**Results: change in volume per atom, substitution energy and distance to the site's neighbours of germanium-doped crystals**

This page collects the change in volume per atom, substitution energy and distance to the site's neighbours of 13 germanium-doped crystals, as calculated with PBEsol in Quantum ESPRESSO 7.5.

| crystal | crystal structure | defect | change in volume (%) | substitution energy (eV) | mean distance to neighbours (Å) |
|---|---|---|---|---|---|
| Si3N4 | I-43d | Ge-doped, cell of 28 atoms | 6.4 | 6.91 | 2.1618 |
| TiP2O7 | Pa-3 | Ge-doped, cell of 40 atoms | 1.7 | 4.67 | 1.7257 |
| Al5GaN6 | P3m1 | Ge-doped, cell of 48 atoms | 1.1 | 4.54 | 1.9680 |
| Al4As3P | R3m | Ge-doped, cell of 32 atoms | 1.0 | 2.14 | 2.4528 |
| AlGa2AsP2 | P3m1 | Ge-doped, cell of 24 atoms | 0.4 | 1.63 | 2.4322 |
| Y2PCl3 | P4/mmm | Ge-doped, cell of 24 atoms | 1.3 | 1.35 | 2.8796 |
| Ga5InAs4P2 | P3m1 | Ge-doped, cell of 36 atoms | 0.7 | 1.20 | 2.4972 |
| GaIn2P3 | P3m1 | Ge-doped, cell of 24 atoms | -0.8 | 0.93 | 2.3907 |
| RuSi | P2_13 | Ge-doped, cell of 32 atoms | 0.6 | 0.87 | 2.7262 |
| In5BP2N4 | P3m1 | Ge-doped, cell of 36 atoms | -1.1 | 0.51 | 1.9251 |
| Sc3InN4 | I4/mmm | Ge-doped, cell of 32 atoms | -1.3 | 0.50 | 2.1895 |
| Ti5Si3 | P6_3/mcm | Ge-doped, cell of 32 atoms | 0.3 | 0.17 | 2.7185 |
| Ba3SrSi8 | R32 | Ge-doped, cell of 24 atoms | 0.6 | -0.14 | 2.4939 |

The change in volume per atom ranges from -1.3 % for Ge-doped Sc3InN4 up to 6.4 % for Ge-doped Si3N4. There is a general tendency here: where the change in volume per atom is larger, the substitution energy is usually higher as well. This does not hold for Ge-doped Ba3SrSi8 and Ge-doped GaIn2P3. The change in volume per atom of Ge-doped Ba3SrSi8 is larger (0.6 % against -0.8 %), but its substitution energy of -0.14 eV is lower than the 0.93 eV of Ge-doped GaIn2P3. Taking only the 4 crystals that contain indium, the mean change in volume per atom is -0.6 %. For the others it is 1.5 %. These are neutral defects. Their energies assume that atoms are exchanged with the pure elements.